Computed band gap, density and lattice parameter a in crystals of space group R3m that contain phosphorus

For this exercise I calculated the band gap, density and lattice parameter a of 8 crystals of space group R3m that contain phosphorus with LDA, running GPAW 26.7.0, and collected the results in the table below. The mean atomic mass in the table is not a result of the calculations. It follows from the formula alone.

```
crystal	band gap (eV)	density (g/cm³)	mean atomic mass (u)	a (Å)
ZnAlPS	1.951	3.348	38.85	3.80
AlSbAsP	0.000	4.085	63.66	3.86
BeGeP2	0.000	3.517	35.90	3.64
LiAlPI	0.000	3.230	47.95	4.19
InBP2	0.000	4.475	46.89	3.60
AlBP2	0.316	2.667	24.93	3.48
AlCdPS	1.781	3.895	50.61	3.92
GaBP2	0.217	3.804	35.62	3.50
```

The largest lattice parameter a in the table belongs to LiAlPI (4.19 Å), the smallest to AlBP2 (3.48 Å). A higher mean atomic mass tends to come with a larger lattice parameter a here, although the pattern is not strict. There are exceptions, such as AlSbAsP and LiAlPI: AlSbAsP has the higher mean atomic mass (63.66 u against 47.95 u), yet its lattice parameter a is smaller (3.86 Å against 4.19 Å).